The table below lists the shear modulus and Debye temperature of 11 crystals that contain sulfur, all of which were calculated with PET-OMat-S in UPET 0.3.1.

```
crystal,shear modulus (GPa),elastic Debye temperature (K)
Ba4SnPb3S8 (P1),14,177.1
Cd12TeSe9S2 (Cm),15,185.3
MnPdS2 (Pmm2),12,199.6
Pb6SeS5 (C2/m),25,202.6
ZnCd9Hg2S12 (Cm),18,214.6
AlCdSbS (R3m),22,247.1
Zn2Cd2SeS3 (Fmm2),24,261.7
MoSn3S8 (R-3m),22,264.7
MnWSeS (P3m1),45,293.1
NiS (rock salt),41,381.2
LaFeSO2 (P4/mmm),54,415.6
```

At the upper end of the Debye temperature values stands LaFeSO2 with 415.6 K, and at the lower end stands Ba4SnPb3S8 with 177.1 K. A general tendency emerges from the data, in that a higher Debye temperature is usually found in crystals with a higher shear modulus. Not all crystals follow the trend, as Pb6SeS5 and MoSn3S8 show. The shear modulus is higher for Pb6SeS5 (25 GPa versus 22 GPa), but the Debye temperature of Pb6SeS5, 202.6 K, is lower than that of MoSn3S8, 264.7 K.